### Computed volume per atom and Fermi velocity, crystals of space group Pmm2

The table gives volume per atom and Fermi velocity for 8 crystals of space group Pmm2, calculated with PBEsol in Quantum ESPRESSO.

\begin{tabular}{lrr}
\hline
crystal & volume per atom (Å³) & mean Fermi velocity (×10⁵ m/s) \\
\hline
CuAsPI & 20.211 & 7.2 \\
CuIrWMo & 14.068 & 4.1 \\
HfSiC2 & 12.240 & 6.0 \\
BSi2N & 10.865 & 8.2 \\
TaCrN2 & 9.323 & 2.6 \\
NbCrN2 & 9.281 & 2.7 \\
CrWN2 & 9.044 & 3.5 \\
VCrN2 & 8.056 & 2.6 \\
\hline
\end{tabular}

Along VCrN2 2.6 ×10⁵ m/s, NbCrN2 2.7 ×10⁵ m/s, TaCrN2 2.6 ×10⁵ m/s only one element changes, moving down its group. The Fermi velocity does not follow a single direction. As a rule, though with exceptions, a crystal with a larger volume per atom here also has a higher Fermi velocity. Not every pair follows the tendency. CuIrWMo has a larger volume per atom than BSi2N (14.068 Å³ and 10.865 Å³), but its Fermi velocity is lower (4.1 ×10⁵ m/s and 8.2 ×10⁵ m/s). Taking the 4 crystals that contain chromium, the Fermi velocity averages 2.9 ×10⁵ m/s, against 6.4 ×10⁵ m/s for the remainder.